**Density of states near the Fermi level and interlayer binding energy of sheets that contain niobium**

The table lists density of states near the Fermi level and interlayer binding energy for 7 sheets that contain niobium, calculated with PBE+D3(BJ) in VASP.

\begin{tabular}{lrrr}
\hline
crystal & form & DOS within 0.2 eV of the Fermi level (states/eV per atom) & binding energy of the two layers (J/m²) \\
\hline
NbSO & turned 180°, O over S & 1.192 & 0.34 \\
NbIN & parallel, I over I & 0.570 & 0.39 \\
NbSeS & turned 180°, Se over S & 0.901 & 0.39 \\
NbTeSe & parallel, Se over Te & 1.038 & 0.40 \\
NbBrN & parallel, Br over N & 1.237 & 0.40 \\
NbS2 & parallel, S over a hollow & 0.848 & 0.52 \\
NbSe2 & turned 180°, Se over a hollow & 0.865 & 0.60 \\
\hline
\end{tabular}

Density of states near the Fermi level ranges from 0.570 states/eV per atom for NbIN to 1.237 states/eV per atom for NbBrN. From these data, no systematic connection between density of states near the Fermi level and interlayer binding energy can be stated.